Calculations with PBE in GPAW with local orbitals gave the densities of states near the Fermi level shown here. The set covers 6 crystals of space group P-6m2. Structures come from an earlier relaxation with PBE+D3(BJ). The column of mean atomic mass needs no calculation. The formula fixes it.

| crystal | mean atomic mass (u) | DOS within 0.2 eV of the Fermi level (states/eV per atom) |
|---|---|---|
| ReWTe2S2 | 115 | 0.317 |
| VSbAs2Br2 | 80 | 0.437 |
| ScNbI2N2 | 70 | 0.615 |
| VSbAs2I2 | 96 | 0.620 |
| ReSnTe2S2 | 104 | 0.671 |
| NbReTe2S2 | 100 | 0.985 |

The mean atomic mass and the density of states near the Fermi level show no clear relation in this table. Top of the range in density of states near the Fermi level: NbReTe2S2, 0.985 states/eV per atom. Bottom: ReWTe2S2, 0.317 states/eV per atom.